Calculated values only: volume per atom and density of 15 crystals of two elements, obtained with UPET at the PET-OMat-S level. Mean atomic mass follows from the chemical formula alone and is given for comparison.

<table>
<tr><th>crystal</th><th>mean atomic mass (u)</th><th>volume per atom (Å³)</th><th>density (g/cm³)</th></tr>
<tr><td>ZrO2 (P4_2/nmc)</td><td>41.1</td><td>11.558</td><td>5.9</td></tr>
<tr><td>Co3Si2 (P-6m2)</td><td>46.6</td><td>11.866</td><td>6.5</td></tr>
<tr><td>Si5C3 (Cm)</td><td>22.1</td><td>12.831</td><td>2.9</td></tr>
<tr><td>IrRu3 (P-3m1)</td><td>123.9</td><td>13.963</td><td>14.7</td></tr>
<tr><td>CoMo3 (Pm-3n)</td><td>86.7</td><td>14.493</td><td>9.9</td></tr>
<tr><td>Al3Ru (P-6m2)</td><td>45.5</td><td>15.433</td><td>4.9</td></tr>
<tr><td>LiAu (R-3m)</td><td>102.0</td><td>16.111</td><td>10.5</td></tr>
<tr><td>ZrGa3 (I4/mmm)</td><td>75.1</td><td>17.564</td><td>7.1</td></tr>
<tr><td>Rh3Te2 (Cmcm)</td><td>112.8</td><td>18.284</td><td>10.2</td></tr>
<tr><td>Hf3Cu (Cu3Au type)</td><td>149.8</td><td>19.513</td><td>12.7</td></tr>
<tr><td>ZrS2 (fluorite)</td><td>51.8</td><td>20.475</td><td>4.2</td></tr>
<tr><td>TiSb2 (I4/mcm)</td><td>97.1</td><td>21.980</td><td>7.3</td></tr>
<tr><td>La3Si2 (P4/mbm)</td><td>94.6</td><td>27.983</td><td>5.6</td></tr>
<tr><td>Ga2Te5 (I4/m)</td><td>111.1</td><td>33.956</td><td>5.4</td></tr>
<tr><td>K3P (P6_3/mmc)</td><td>37.1</td><td>36.258</td><td>1.7</td></tr>
</table>

Sorting by density puts the crystals roughly, but not strictly, in order of rising mean atomic mass. CoMo3 and Ga2Te5 go against this: CoMo3 has the higher density (9.9 g/cm³ against 5.4 g/cm³), yet its mean atomic mass is lower, 86.7 u against 111.1 u. Volume per atom of Ga2Te5 is 33.956 Å³, against 14.493 Å³ for CoMo3. That is why Ga2Te5 is the less dense of the two even with heavier atoms. Density is mean atomic mass over volume per atom. The density ranges from 1.7 g/cm³ for K3P to 14.7 g/cm³ for IrRu3.